# Table of maximum zone-centre phonon frequency without LO shift, lattice parameter a and effective electron mass for crystals of space group Fm-3m that contain chlorine

Using VASP 6.6.1 and PBE, we calculated the maximum zone-centre phonon frequency without LO shift, lattice parameter a and effective electron mass of 8 crystals of space group Fm-3m that contain chlorine, and the table that follows lists them for each crystal.

| crystal | max. phonon at Γ, no LO shift (cm⁻¹) | a (Å) | electron mass (mₑ) |
|---|---|---|---|
| Cs2PdCl6 | 317 | 10.547 | 1.1 |
| Li6CdCl8 | 371 | 10.459 | 0.5 |
| Rb2TeCl6 | 277 | 10.544 | 0.7 |
| Cs2LiYCl6 | 267 | 10.613 | 1.6 |
| K2PdCl6 | 328 | 9.956 | 0.7 |
| Cs2YAgCl6 | 275 | 10.840 | 0.4 |
| Cs2RbYCl6 | 273 | 11.559 | 0.4 |
| Cs2NaYCl6 | 271 | 10.898 | 1.7 |

As a rule, though not without exceptions, the crystals whose maximum zone-centre phonon frequency without LO shift is higher are those whose lattice parameter a is smaller. You can see an exception in Cs2RbYCl6 and Cs2LiYCl6: Cs2RbYCl6 has the higher maximum zone-centre phonon frequency without LO shift of the two, 273 cm⁻¹ compared with 267 cm⁻¹, and still its lattice parameter a (11.559 Å) is larger than that of Cs2LiYCl6 (10.613 Å).